Volume per atom, density and formation energy for crystals of three elements

Here we look at 8 crystals of three elements. For each one, the table gives the volume per atom, density and formation energy, calculated with LDA using SIESTA.

| crystal | structure | volume per atom (Å³) | density (g/cm³) | formation energy (eV/atom) |
|---|---|---|---|---|
| BeGa2O4 | P2_1/m | 11.0 | 4.6 | −2.356 |
| TiFe2O4 | spinel | 10.3 | 5.2 | −2.194 |
| Zr3CN2 | Immm | 12.0 | 7.2 | −1.980 |
| Pd2PbO3 | Cmmm | 14.1 | 9.2 | −0.711 |
| IrRu3Si4 | Pm | 13.3 | 9.5 | −0.653 |
| Ti2NiCu | P2_1/m | 13.0 | 7.0 | −0.251 |
| AlCo2Mo | Cmmm | 11.8 | 8.4 | −0.228 |
| WMoTe4 | Cm | 24.6 | 8.9 | −0.103 |

As a general tendency, the volume per atom is larger where the density is higher. IrRu3Si4 and WMoTe4 go against this. With 9.5 g/cm³, IrRu3Si4 has the higher density (for WMoTe4 it is 8.9 g/cm³), but the volume per atom of IrRu3Si4, 13.3 Å³, is smaller than that of WMoTe4, 24.6 Å³. The density of a crystal follows from two numbers: the mean atomic mass and the volume per atom. Dividing the first (in u) by the second (in Å³) and multiplying by 1.6605 gives g/cm³.